## Volume per atom, elastic constant C11 and Young's modulus across crystals of space group P-6

Below are volume per atom, elastic constant C11 and Young's modulus of 15 crystals of space group P-6, calculated with PET-MAD-S 1.6 using UPET.

\begin{tabular}{lrrr}
\hline
crystal & volume per atom (Å³) & C11 (GPa) & Young's modulus (GPa) \\
\hline
Hf3Ru3As2P & 15.7 & 311.2 & 221.98 \\
La2I3Br3 & 35.3 & 37.7 & 36.08 \\
Ta2NbN3 & 11.5 & 475.2 & 417.55 \\
TaNbVN3 & 10.8 & 463.0 & 394.81 \\
SrZrZn6Ge3 & 17.9 & 154.2 & 112.78 \\
Ge3Sn3P8 & 26.4 & 66.1 & 52.62 \\
Ge3Sn3P5N3 & 20.3 & 82.2 & 71.85 \\
ZrWN2 & 11.8 & 450.4 & 385.39 \\
Ca3Ag3SbP2 & 21.5 & 108.1 & 92.18 \\
NbVN2 & 10.5 & 525.5 & 455.46 \\
ZrTaN2 & 12.1 & 402.4 & 362.66 \\
TaNb2V3N6 & 10.5 & 543.7 & 465.59 \\
Ga2Pt6Ge & 15.4 & 203.7 & 67.50 \\
Ge3Sn3P6N2 & 23.1 & 84.2 & 69.24 \\
Ca3Ag3BiP2 & 22.0 & 102.5 & 86.68 \\
\hline
\end{tabular}

The elastic constant C11 and the Young's modulus tend to move together: higher elastic constant C11, higher Young's modulus. One exception is Ga2Pt6Ge. Its elastic constant C11 is higher than that of Ca3Ag3BiP2 (203.7 GPa vs 102.5 GPa), but its Young's modulus is lower (67.50 GPa vs 86.68 GPa). Mean Young's modulus: 433.35 GPa for the 4 crystals that contain niobium, 141.72 GPa for the others.